For 11 crystals of three elements, the table gives the maximum zone-centre phonon frequency without LO shift, Fermi velocity and minimum optical phonon frequency as obtained from PBEsol calculations carried out with CP2K.

| crystal | structure | max. phonon at Γ, no LO shift (cm⁻¹) | mean Fermi velocity (×10⁵ m/s) | min. optical phonon at Γ (cm⁻¹) |
|---|---|---|---|---|
| TiVC2 | P-6m2 | 751.08 | 4.319 | 326 |
| TaNiSi | half-Heusler | 317.68 | 3.959 | 242 |
| LiAl2Rh | Heusler | 441.98 | 7.654 | 204 |
| LiGaPd2 | Heusler | 422.96 | 6.125 | 148 |
| Li2CdPt | F-43m | 376.12 | 8.038 | 137 |
| SrAlSi | P-6m2 | 433.29 | 6.156 | 100 |
| HfAlPd2 | Heusler | 240.91 | 4.721 | 78 |
| Ag2HgSn | F-43m | 100.25 | 10.262 | 67 |
| SrAlGe | P-6m2 | 347.38 | 6.254 | 36 |
| SiGe2Pb | P3m1 | 354.99 | 4.581 | 28 |
| ZnHgSe2 | R-3m | 150.95 | 5.162 | -69 |

Knowing the Fermi velocity of a crystal in this table tells us little about its minimum optical phonon frequency. Of the crystals listed, Ag2HgSn has the highest Fermi velocity, 10.262 ×10⁵ m/s, and TaNiSi the lowest, 3.959 ×10⁵ m/s. Among the entries, 3 crystals contain silicon. Their Fermi velocity averages 4.899 ×10⁵ m/s, while the others average 6.567 ×10⁵ m/s. The phonon frequencies are collected in the table. Following common practice, an imaginary frequency is written with a negative sign, and its presence means that this form of the structure is not stable.